This entry gives the calculated surface energy and work function for 17 films that contain bismuth, obtained with PBE in VASP 6.6.1.

```
crystal          crystal structure    film  surface energy (J/m²)  work function (eV)
Li3YBi2(10-10)               P-3m1  12.1 Å                   0.79                3.69
YBi(001)                 rock salt  12.7 Å                   0.47                3.99
AlGaBiAs(11-20)                R3m   6.5 Å                   0.40                4.57
GaIn4Bi5(100)                I-4m2   7.2 Å                   0.27                4.14
In2Bi(11-20)              P6_3/mmc  11.0 Å                   0.30                3.98
Pd2BiSb(11-20)               P-6m2   6.3 Å                   0.73                4.39
NiPdBi2(10-10)               P-3m1   7.4 Å                   0.65                4.27
InBi(110)              zinc blende  14.5 Å                   0.25                4.13
K5Ca2Bi3(100)               I4/mmm   8.5 Å                   0.32                2.51
NaBi(110)                   P4/mmm   7.3 Å                   0.39                3.78
YbBiSb(010)                   Amm2   9.1 Å                   0.66                3.63
TlBi2(11-20)                P6/mmm   5.8 Å                   0.15                3.69
PdBiSb(110)                    P-1   9.4 Å                   0.48                3.83
AgBiS(010)                    Pnma   8.8 Å                   0.28                4.44
AlGaBiSb(11-20)                R3m   6.7 Å                   0.42                4.50
CaAg4Bi2(10-10)               R-3m   4.2 Å                   0.58                3.87
CuBiTeO(100)                P4/nmm   4.1 Å                   0.24                3.82
```

No clear pattern connects the work functions in this table with the surface energies. The 3 crystals that contain palladium have a mean surface energy of 0.62 J/m², the others a mean of 0.39 J/m². Pd2BiSb(11-20) and AgBiS(010) have nearly the same work function (4.39 eV and 4.44 eV) but clearly different surface energies (0.73 J/m² and 0.28 J/m²).